Mean nearest-neighbour distance, maximum zone-centre phonon frequency without LO shift and density of crystals that contain antimony

The table below lists the mean nearest-neighbour distance, maximum zone-centre phonon frequency without LO shift and density of 13 crystals that contain antimony, as calculated with MACE-MPA-0 in MACE. The mean atomic mass listed here is derived from the formula, not computed by the workflow.

```
crystal      structure  mean nearest-neighbour distance (Å)  max. phonon at Γ, no LO shift (cm⁻¹)  mean atomic mass (u)  density (g/cm³)
Rb5AuSb2          R-3m                                3.341                                 164.7                   108             4.34
Ge2BiSb3Se8       C222                                2.824                                 166.7                    97             5.92
Mn2SbCl          P-6m2                                2.768                                 142.8                    67             5.12
Al4BiSb3          Pmm2                                2.700                                 283.9                    85             4.62
GaIn3Sb2As2       P3m1                                2.684                                 215.2                   101             5.31
GaAlSb2         Pmc2_1                                2.683                                 285.6                    85             4.74
TaSbSe4           Cmmm                                2.604                                 203.6                   103             6.25
Al4In4SbAs7         Pm                                2.537                                 335.8                    76             4.67
Ga4BSb2As3         R3m                                2.437                                 449.1                    76             5.31
InSb2BrO4       P4/mmm                                2.344                                 540.4                    63             6.50
NaTi2SbC        P4/mmm                                2.343                                 379.0                    50             4.93
TlGe2SbN4          I-4                                2.038                                 661.1                    66             7.32
SiSb2O7         P6_3/m                                1.831                                 909.7                    38             4.23
```

For most pairs of crystals in the table, the one whose maximum zone-centre phonon frequency without LO shift is higher has the smaller mean nearest-neighbour distance. The tendency does not hold for Al4BiSb3 and TaSbSe4. Here the crystal with the higher maximum zone-centre phonon frequency without LO shift is Al4BiSb3 (283.9 cm⁻¹ against 203.6 cm⁻¹), but the mean nearest-neighbour distance of Al4BiSb3 (2.700 Å) is larger than that of TaSbSe4 (2.604 Å). Looking at the maximum zone-centre phonon frequency without LO shift column, SiSb2O7 stands at the top with 909.7 cm⁻¹, whereas Mn2SbCl, at 142.8 cm⁻¹, has the lowest maximum zone-centre phonon frequency without LO shift of the table.